Each row of the table is one of 21 platinum vacancies, with its maximum shift of a host atom and density of states near the Fermi level as obtained from PBE calculations in VASP.

\begin{tabular}{lrrrr}
\hline
crystal & crystal structure & defect & max. shift of a host atom (Å) & DOS within 0.4 eV of the Fermi level (states/eV per atom) \\
\hline
Zn2Pt & antifluorite & Pt vacancy, cell of 23 atoms & 0.01 & 0.336 \\
PtTe2 & CdI2 type & Pt vacancy, cell of 26 atoms & 0.05 & 0.436 \\
CuPt & R-3m & Pt vacancy, cell of 31 atoms & 0.05 & 0.562 \\
GaCu6Pt & P4/mmm & Pt vacancy, cell of 31 atoms & 0.06 & 0.340 \\
AlCuPt2 & P4/mmm & Pt vacancy, cell of 31 atoms & 0.07 & 0.243 \\
Pt & I4/mmm & Pt vacancy, −1\% biaxial strain in the (001) plane, cell of 26 atoms & 0.07 & 1.487 \\
PtIrW2 & Pmm2 & Pt vacancy, cell of 31 atoms & 0.07 & 0.633 \\
Al10CuPt4 & I4/mmm & Pt vacancy (site 1 of 2), cell of 29 atoms & 0.08 & 0.380 \\
Al3Pt2 & P-3m1 & Pt vacancy, cell of 29 atoms & 0.09 & 0.232 \\
LiPdPt6 & P4/mmm & Pt vacancy (next to 4 Pd and 8 Pt), cell of 31 atoms & 0.10 & 1.107 \\
PtIrSi2 & P2\_1/m & Pt vacancy, cell of 31 atoms & 0.11 & 0.202 \\
NiPtSi & I-4m2 & Pt vacancy, cell of 23 atoms & 0.11 & 0.467 \\
MnPtSb & half-Heusler & Pt vacancy, cell of 23 atoms & 0.12 & 0.349 \\
Sc2Pt3Si2 & Pbam & Pt vacancy (4-fold site), cell of 27 atoms & 0.12 & 0.339 \\
LaLuPt2Bi2 & R3m & Pt vacancy (next to 4 Bi, 1 La and 3 Lu), cell of 23 atoms & 0.13 & 0.139 \\
MgPtO2 & R-3m & Pt vacancy, cell of 27 atoms & 0.13 & 0.813 \\
NiPt3Si4 & I4mm & Pt vacancy (10-fold site), cell of 31 atoms & 0.21 & 0.298 \\
PtSi & Pnma & Pt vacancy, cell of 31 atoms & 0.25 & 0.263 \\
PtSi4 & P4/nbm & Pt vacancy, cell of 39 atoms & 0.25 & 0.380 \\
PdPtSi2 & Pmc2\_1 & Pt vacancy, −2\% biaxial strain in the (001) plane, cell of 31 atoms & 0.26 & 0.248 \\
PdPtTe2Se2 & Pm & Pt vacancy, cell of 23 atoms & 0.48 & 0.453 \\
\hline
\end{tabular}

Knowing the density of states near the Fermi level of a crystal in this set says little about its maximum shift of a host atom. The highest density of states near the Fermi level in the table belongs to the Pt vacancy in Pt (1.487 states/eV per atom), and the lowest to the Pt vacancy in LaLuPt2Bi2 (0.139 states/eV per atom).